Below are defect formation energy, outward shift of the neighbours and density of states near the Fermi level for 12 point defects in crystals that contain silicon. Every value comes from PBEsol calculations done in the unnamed code.

| crystal | crystal structure | defect | defect formation energy (eV) | mean outward shift of neighbours (Å) | DOS within 0.4 eV of the Fermi level (states/eV per atom) |
|---|---|---|---|---|---|
| UOs2Si2 | I4/mmm | Si vacancy, cell of 29 atoms | 3.9 | -0.256 | 1.22 |
| TiSi2 | Cmcm | Ti vacancy, cell of 29 atoms | 3.0 | -0.092 | 0.29 |
| Ti3NbSi3Ge | Pm | Si vacancy (site 2 of 3), cell of 31 atoms | 2.4 | -0.028 | 0.67 |
| ThLaPt4Si4 | Cmmm | Si vacancy (site 2 of 2), cell of 29 atoms | 2.4 | 0.000 | 0.55 |
| ThOsSi3 | I4mm | Si vacancy (5-fold site), cell of 24 atoms | 2.2 | 0.101 | 0.36 |
| VSiC2 | P3m1 | C vacancy (site 4 of 6), cell of 47 atoms | 2.1 | -0.178 | 0.44 |
| Ti3PtSi4 | Pm | Pt vacancy, cell of 31 atoms | 1.6 | -0.216 | 0.59 |
| WMoSi2Ge2 | Amm2 | Ge-on-Si antisite (next to 3 Ge, 3 Mo, 2 Si and 2 W), cell of 36 atoms | 0.6 | 0.023 | 0.19 |
| Si3Ge3SnC | Pmm2 | Ge vacancy (next to 2 Si and 2 Sn), cell of 31 atoms | 0.4 | -0.432 | 0.22 |
| SiGe2Sn | P3m1 | Si-on-Ge antisite (site 4 of 4), cell of 32 atoms | 0.1 | -0.040 | 0.20 |
| Si2Ge3C | P3m1 | Si-on-Ge antisite (next to 1 C), cell of 54 atoms | -0.4 | -0.040 | 0.13 |
| BaPtSi3 | I4mm | Pt-on-Si antisite (5-fold site), cell of 25 atoms | -0.7 | 0.059 | 0.32 |

As a rule, though with exceptions, the density of states near the Fermi level is higher in crystals whose defect formation energy is higher. Not every pair follows the tendency. The defect formation energy of the Ti vacancy in TiSi2 is higher than that of the Pt vacancy in Ti3PtSi4 (3.0 eV versus 1.6 eV), while its density of states near the Fermi level of 0.29 states/eV per atom is lower than the 0.59 states/eV per atom of the Pt vacancy in Ti3PtSi4. Among the 5 crystals that contain germanium, the mean defect formation energy comes to 0.6 eV, while the others have a mean of 2.1 eV.

These are neutral defects, with energies given for exchange of atoms with the pure elements.